## Calculated volume per atom, transverse speed of sound and Young's modulus for crystals of space group Pm-3m

Each row is one of 12 crystals of space group Pm-3m. The columns give volume per atom, transverse speed of sound and Young's modulus. Every value was calculated with PBEsol, using GPAW.

| crystal | volume per atom (Å³) | transverse speed of sound (km/s) | Young's modulus (GPa) |
|---|---|---|---|
| Ba4Se3O | 32.663 | 2.227 | 63 |
| Ba3SnO | 31.793 | 2.220 | 69 |
| Ba3GeO | 30.394 | 2.244 | 68 |
| Sr4SeS3 | 27.526 | 2.885 | 82 |
| Lu3TlC | 20.909 | 2.608 | 188 |
| Mg3ZnS4 | 17.003 | 4.080 | 133 |
| Hf3VC4 | 11.541 | 4.066 | 456 |
| ScCo3C | 10.713 | 3.886 | 284 |
| Fe3GeC | 10.196 | 4.304 | 385 |
| AlCo3C | 10.061 | 4.214 | 326 |
| Ti3VC4 | 9.622 | 6.187 | 486 |
| ScAl3N4 | 9.193 | 6.909 | 463 |

No crystal here exceeds Ba4Se3O in volume per atom, at 32.663 Å³. None falls below ScAl3N4, at 9.193 Å³. Sorting by volume per atom roughly reverses the order by transverse speed of sound. The crystals with a larger volume per atom mostly show a lower transverse speed of sound. The trend fails for Mg3ZnS4 and ScCo3C. By volume per atom, Mg3ZnS4 is ahead: 17.003 Å³ against 10.713 Å³. By transverse speed of sound, the result is higher for Mg3ZnS4: 4.080 km/s against 3.886 km/s. The 3 crystals that contain barium have a mean volume per atom of 31.617 Å³. The others average 14.085 Å³.